### Calculated maximum gap near the Fermi level and maximum atomic spin moment of point defects in crystals that contain strontium

We calculated the maximum gap near the Fermi level and maximum atomic spin moment of 11 point defects in crystals that contain strontium with PBE, using CP2K, and the results are listed below. All structures used here were first relaxed with PBEsol.

```
crystal	crystal structure	defect	max. gap near the Fermi level (eV)	max. spin moment of an atom (μB)
SrSc2ZrO6	Pmc2_1	Sc interstitial, cell of 41 atoms	3.28	0.60
Sr2CaTeO6	P2_1/c	4.17% N	1.96	0.88
Ba5SrO6	C2/m	O vacancy (next to 4 Ba and 2 Sr), cell of 23 atoms	1.98	0.00
SrHf2PbO6	I-42m	V-doped, cell of 40 atoms	1.72	1.06
Sr3HfTi2O9	Cmmm	Bi-doped, cell of 30 atoms	1.11	0.36
Sr4Sb2O	I4/mmm	5% Bi	0.68	0.46
SrCdF4	R-3m	S-doped, cell of 24 atoms	2.04	0.92
SrTiO3	R3m	25% V	1.26	0.78
Sr2BBrN2	R-3m	N vacancy, cell of 23 atoms	2.83	0.27
BaSrI2F2	P2_1/m	O-doped, cell of 24 atoms	2.79	0.65
BaSrTi2O6	R3m	16.7% N	0.46	0.86
```

The largest maximum gap near the Fermi level in the table belongs to the Sc interstitial in SrSc2ZrO6 (3.28 eV). The smallest maximum gap near the Fermi level belongs to BaSrTi2O6 with 16.7% N (0.46 eV). Knowing the maximum atomic spin moment of one of these crystals tells you little about its maximum gap near the Fermi level. Averaged over the 3 crystals that contain titanium, the maximum gap near the Fermi level is 0.94 eV, compared with 2.16 eV for the rest.